**Volume per atom, net spin moment per atom and density of crystals that contain oxygen**

Calculated values of volume per atom, net spin moment per atom and density for 13 crystals that contain oxygen follow. Method: LAK, program: VASP. Mean atomic mass comes from the formula, not from the calculations.

```
crystal,structure,volume per atom (Å³),mean atomic mass (u),net moment per atom (μB),density (g/cm³)
TiMnO3,R-3,11.1,30.2,0.00,4.52
CaY2CrO6,R-3,13.0,36.6,0.20,4.68
Sr2YFeO6,Fm-3m,13.3,41.6,0.30,5.18
NaNdZr2O6,Fm-3m,14.3,44.6,0.30,5.19
Sr2CuTeO6,I4/m,12.9,46.2,0.10,5.97
MoO2,rutile,11.8,42.6,0.67,6.01
TaVO4,I-4m2,12.5,49.3,0.33,6.57
Sr2CuWO6,I4/m,12.8,51.9,0.10,6.74
TaVO4,P2_1/c,11.4,49.3,0.33,7.20
NdRuO3,cubic perovskite,12.8,58.7,1.02,7.63
Ba2WMoO6,Fm-3m,14.0,65.0,0.20,7.70
CaIrO3,Cmcm,11.7,56.1,0.20,7.93
ZrHf2MoO8,P-42m,11.1,56.0,0.17,8.38
```

The net spin moment per atom is largest for NdRuO3 at 1.02 μB and smallest for TiMnO3 at 0.00 μB. No clear relation between net spin moment per atom and density appears in this table.